# Computed lattice parameter a, elastic constant C44 and elastic constant C11 of crystals of the CsCl type

Below are the lattice parameter a, elastic constant C44 and elastic constant C11 of 12 crystals of the CsCl type, all calculated with PBEsol using Quantum ESPRESSO.

```
crystal,a (Å),C44 (GPa),C11 (GPa)
CsAu,4.15,11.1,22.53
LaTl,3.92,30.1,62.03
LaHg,3.84,27.6,69.33
CaCd,3.77,32.7,51.08
YIn,3.70,50.4,72.80
MgHg,3.44,25.0,64.01
MgAg,3.28,56.1,91.09
LiAg,3.11,35.5,54.42
CoAg,3.01,123.8,143.93
FePt,3.01,101.7,114.70
BePd,2.80,88.5,264.45
BeNi,2.58,150.2,271.85
```

The largest lattice parameter a in the table belongs to CsAu (4.15 Å), the smallest to BeNi (2.58 Å). Where the lattice parameter a is larger, the elastic constant C44 is mostly lower. LaTl does not follow this: its lattice parameter a is larger than that of MgHg (3.92 Å against 3.44 Å), yet its elastic constant C44 is higher (30.1 GPa against 25.0 GPa).